### Crystals of space group P3m1 that contain sulfur compared by lattice parameter a and elastic constant C12

We calculated the lattice parameter a and elastic constant C12 of 9 crystals of space group P3m1 that contain sulfur with LDA in SIESTA 5.4.2, and the results are listed below.

```
crystal,a (Å),C12 (GPa)
LiInS2,3.9551,38.9
Re2SeS3,3.1080,18.2
LiAlS2,3.7347,43.9
CdHgS2,4.1198,72.8
HfSnSe3S,3.7066,33.2
Zn2TeS,4.0306,48.3
Mg2SeS,4.1152,47.5
LiGaS2,3.7531,43.0
Cd2HgSeS2,4.1499,54.8
```

If you sort the crystals by lattice parameter a, the elastic constant C12 generally climbs along with it, if not at every single step. LiInS2 goes against this: its lattice parameter a is larger than that of LiAlS2 (3.9551 Å against 3.7347 Å), yet its elastic constant C12 is lower (38.9 GPa against 43.9 GPa). No crystal here goes above the elastic constant C12 of CdHgS2, which is 72.8 GPa, or below that of Re2SeS3, which is 18.2 GPa.